Table: maximum shift of a host atom and outward shift of the neighbours, point defects in crystals that contain indium

Calculated maximum shift of a host atom and outward shift of the neighbours for 9 point defects in crystals that contain indium (MACE-MPA-0, MACE).

```
crystal,crystal structure,defect,max. shift of a host atom (Å),mean outward shift of neighbours (Å)
MgIn2O4,spinel,"In vacancy, cell of 27 atoms",0.270,0.2
Ga3InO6,Cm,"In-on-Ga antisite (site 2 of 3), cell of 30 atoms",0.180,0.2
InNi2AuBi,P3m1,"Bi-on-Ni antisite (next to 3 Au, 3 Bi, 2 In and 3 Ni), cell of 30 atoms",0.424,0.2
GaIn2P3,P3m1,"In-on-Ga antisite (site 2 of 2), cell of 36 atoms",0.131,0.1
AlGa2In2As5,R3m,"In-on-As antisite (next to 1 Al and 3 In), cell of 40 atoms",0.232,0.1
AlGa2InP4,R3m,"Al-on-Ga antisite (site 3 of 4), cell of 48 atoms",0.014,0.0
AlGa2InO6,Cm,"O vacancy (next to 2 Ga), cell of 29 atoms",0.263,-0.3
InP,zinc blende,"P-on-In antisite, cell of 32 atoms",0.261,-0.3
In2BSbAs2,Imm2,"B-on-Sb antisite, cell of 30 atoms",0.705,-0.5
```

The maximum shift of a host atom does not follow the outward shift of the neighbours in any obvious way across these crystals.